We report the volume per atom, band gap and density of 6 crystals that contain selenium, calculated at the LDA level with SIESTA. The mean atomic mass comes from the formula alone and needs no calculation. As is usual for LDA, the band gaps are expected to be smaller than measured. Whether each of these crystals can actually be made is not settled by such calculations, and some are known only on paper.

| crystal | mean atomic mass (u) | volume per atom (Å³) | band gap (eV) | density (g/cm³) |
|---|---|---|---|---|
| Mg2CdSe2S (Cmc2_1) | 58.5 | 25.19 | 2.126 | 3.9 |
| GaCuSeS (Cc) | 61.1 | 19.51 | 0.702 | 5.2 |
| In4Te2SeS (Pm) | 103.2 | 30.71 | 0.214 | 5.6 |
| ZnHg3Se2S2 (Cm) | 111.2 | 25.27 | 0.000 | 7.3 |
| MgPb5Se2S4 (Amm2) | 112.2 | 24.84 | 0.557 | 7.5 |
| GaTlTeSe (P4_2/mcm) | 120.2 | 26.94 | 0.000 | 7.4 |

As a general tendency, the band gap is smaller in crystals whose mean atomic mass is higher. An exception appears for MgPb5Se2S4 and In4Te2SeS, where MgPb5Se2S4 has the higher mean atomic mass (112.2 u against 103.2 u) but a larger band gap (0.557 eV against 0.214 eV).